This table lists maximum shift of a host atom and maximum atomic spin moment for 7 point defects in crystals that contain nickel. All values were calculated with PBE in VASP.

```
crystal	crystal structure	defect	max. shift of a host atom (Å)	max. spin moment of an atom (μB)
RbNiCl3	P6_3/mmc	Ni interstitial, cell of 31 atoms	1.21	1.442
NiO	R-3m	O interstitial, cell of 29 atoms	0.70	1.316
Ni2SiO4	spinel	Si-on-Ni antisite, cell of 28 atoms	0.32	1.504
CoNi2Si6	P-3m1	Co-on-Si antisite (next to 4 Ni), cell of 36 atoms	0.16	0.953
Zn2Ni3O8	P6_3mc	Ni-on-Zn antisite (6-fold site), cell of 26 atoms	0.11	1.084
VNiSi	half-Heusler	Ni-on-V antisite, cell of 24 atoms	0.10	0.498
Ni23B6	Fm-3m	B vacancy, cell of 28 atoms	0.03	0.507
```

Crystals with a larger maximum atomic spin moment mostly have a larger maximum shift of a host atom as well. The Si-on-Ni antisite in Ni2SiO4 and the Ni interstitial in RbNiCl3 are one exception to this. The maximum atomic spin moment of the Si-on-Ni antisite in Ni2SiO4 is larger (1.504 μB against 1.442 μB). Its maximum shift of a host atom is smaller (0.32 Å against 1.21 Å).